How crystals that contain antimony compare in formation energy and elastic constant C13

What follows are the calculated formation energy and elastic constant C13 of 11 crystals that contain antimony. The method was MACE-MPA-0, and the program was MACE.

```
crystal              formation energy (eV/atom)  C13 (GPa)
LaMg2SbO6 (R-3)                           -2.57      70.31
Y2SbTe2S (P-3m1)                          -1.04      30.16
Lu4CoNiPt2Sb4 (R3m)                       -0.98      73.94
YScSb (P4/nmm)                            -0.88      39.02
Na2Li4InSb (R-3m)                         -0.35      11.89
Mn3Pt3SbP2 (P-6)                          -0.30      73.49
AlGa4InSb6 (P3m1)                         -0.15      25.20
In7Sb3P4 (R3m)                            -0.13      32.93
V2MnCoSb2 (R3m)                           -0.12     130.69
LiTlSnSb2 (P-4m2)                         -0.11      23.23
WMoSb2 (P-3m1)                             0.56     102.06
```

Of all the crystals here, WMoSb2 has the highest formation energy, at 0.56 eV/atom. LaMg2SbO6 has the lowest, at -2.57 eV/atom. Knowing the formation energy of a crystal here says little about its elastic constant C13.